Results for point defects in crystals that contain molybdenum: density of states near the Fermi level and defect formation energy

I used GPAW 26.7.0 with r2SCAN to calculate the density of states near the Fermi level and defect formation energy for 8 point defects in crystals that contain molybdenum. The table gives the values I obtained.

| crystal | crystal structure | defect | DOS within 0.4 eV of the Fermi level (states/eV per atom) | defect formation energy (eV) |
|---|---|---|---|---|
| Nb7MoN8 | Pmm2 | Nb vacancy (site 5 of 5), cell of 31 atoms | 0.3 | 2.539 |
| Al5Mo | P6_322 | Al vacancy (site 3 of 3), cell of 35 atoms | 0.3 | 2.197 |
| TaWMoN3 | R3 | Mo-on-Ta antisite, cell of 24 atoms | 0.5 | 1.786 |
| TaMoN2 | P-3m1 | Ta vacancy, cell of 35 atoms | 0.3 | 1.358 |
| TaWMo | I4mm | Mo-on-W antisite, cell of 27 atoms | 0.4 | -0.083 |
| NbMo2 | CdI2 type | Mo-on-Nb antisite, cell of 27 atoms | 0.5 | -0.143 |
| Ti3MoSi4 | Pm | Ti-on-Mo antisite, cell of 32 atoms | 0.5 | -1.144 |
| MoSiC2 | P-4m2 | Si-on-Mo antisite, cell of 32 atoms | 0.6 | -1.685 |

Crystals with a higher density of states near the Fermi level mostly have a lower defect formation energy, though this is a tendency and not a strict rule. I noticed at least one case that does not fit. With 0.5 states/eV per atom, the density of states near the Fermi level of the Mo-on-Ta antisite in TaWMoN3 is higher than the 0.4 states/eV per atom of the Mo-on-W antisite in TaWMo, but the defect formation energy of the Mo-on-Ta antisite in TaWMoN3 is higher, at 1.786 eV against -0.083 eV. Of all the crystals in the table, the Nb vacancy in Nb7MoN8 has the highest defect formation energy (2.539 eV) and the Si-on-Mo antisite in MoSiC2 the lowest (-1.685 eV). The 3 crystals that contain nitrogen have a mean defect formation energy of 1.894 eV, while the others have a mean of -0.172 eV.